**Films with (110) faces: electron affinity, minimum direct gap and ionisation energy**

For 12 films with (110) faces, the table gives the electron affinity, minimum direct gap and ionisation energy that revTPSS calculations in VASP yield. Before these calculations, the crystal structures were relaxed with PBEsol.

| crystal | crystal structure | film | electron affinity (eV) | minimum direct gap (eV) | ionisation energy (eV) |
|---|---|---|---|---|---|
| TiSnS4(110) | Imma | 10.0 Å | 5.282 | 0.968 | 6.25 |
| CdTe(110) | zinc blende | 13.8 Å | 3.799 | 1.481 | 5.28 |
| Si(110) | diamond | 7.7 Å, H-capped | 3.636 | 1.204 | 4.84 |
| CsCl(110) | CsCl type | 8.6 Å | 0.790 | 4.660 | 5.45 |
| ZnSe(110) | – | 8 Å, Se at the surface | 3.570 | 2.171 | 5.74 |
| BaCdTe2(110) | – | 10 Å, Cd at the surface | 5.230 | 0.484 | 5.71 |
| AgBr(110) | – | 14 Å, Ag at the surface | 4.448 | 0.969 | 5.30 |
| InAs(110) | – | 9 Å, As at the surface | 3.939 | 0.991 | 4.93 |
| CuBS2(110) | I-42d | 7.0 Å | 3.859 | 1.559 | 5.36 |
| SiGeO4(110) | C222_1 | 10.0 Å | 4.125 | 4.069 | 8.11 |
| Rb2Ag5Br7(110) | – | 14 Å, Rb at the surface | 0.859 | 1.196 | 1.86 |
| BaSrTe2(110) | – | 10 Å, Sr at the surface | 2.664 | 1.961 | 4.35 |

Of all entries, TiSnS4(110) has the largest electron affinity, at 5.282 eV, and CsCl(110) the smallest electron affinity, at 0.790 eV. In most cases, a crystal with a larger minimum direct gap shows a smaller electron affinity. Compare SiGeO4(110) with Rb2Ag5Br7(110): the minimum direct gap is 4.069 eV for SiGeO4(110) and 1.196 eV for Rb2Ag5Br7(110), while the electron affinity is 4.125 eV and 0.859 eV. So the crystal with the larger minimum direct gap here has the larger electron affinity.